# Computed formation energy and net spin moment per atom across crystals of space group C2/m

Here we look at 10 crystals of space group C2/m. Their formation energy and net spin moment per atom were calculated in VASP 6.6.1 with PBE+U, and the table below shows the results. The mean atomic mass in the table is not a result of the calculations, since it follows directly from the chemical formula.

| crystal | mean atomic mass (u) | formation energy (eV/atom) | net moment per atom (μB) |
|---|---|---|---|
| Na4FeNi3O8 | 28.2 | -1.457 | 0.500 |
| Cr9Ag2O19 | 32.9 | -1.769 | 0.600 |
| SrMn2Cr2O8 | 33.0 | -2.261 | 0.923 |
| Sr2Cr4O9F2 | 33.2 | -2.525 | 0.471 |
| MnRuO4 | 36.7 | -1.550 | 0.501 |
| K2Nb4Co2O13 | 36.9 | -2.644 | 0.286 |
| V2CrTlF11 | 37.8 | -2.851 | 0.103 |
| V4TlO10 | 37.9 | -2.224 | 0.067 |
| Cs2VCu3F12 | 40.9 | -2.522 | 0.000 |
| Ni3Pb2F10 | 52.0 | -2.454 | 0.000 |

In mean atomic mass, SrMn2Cr2O8 and Sr2Cr4O9F2 hardly differ (33.0 u against 33.2 u). In net spin moment per atom, however, they do: 0.923 μB for SrMn2Cr2O8, 0.471 μB for Sr2Cr4O9F2. Crystals with a higher mean atomic mass tend to have a smaller net spin moment per atom. You can see an exception in SrMn2Cr2O8 and Na4FeNi3O8: SrMn2Cr2O8 has the higher mean atomic mass of the two, 33.0 u compared with 28.2 u, and still its net spin moment per atom (0.923 μB) is larger than that of Na4FeNi3O8 (0.500 μB). Grouping the crystals gives the following means for the net spin moment per atom: 0.478 μB for the 7 that contain oxygen, and 0.034 μB for the remainder.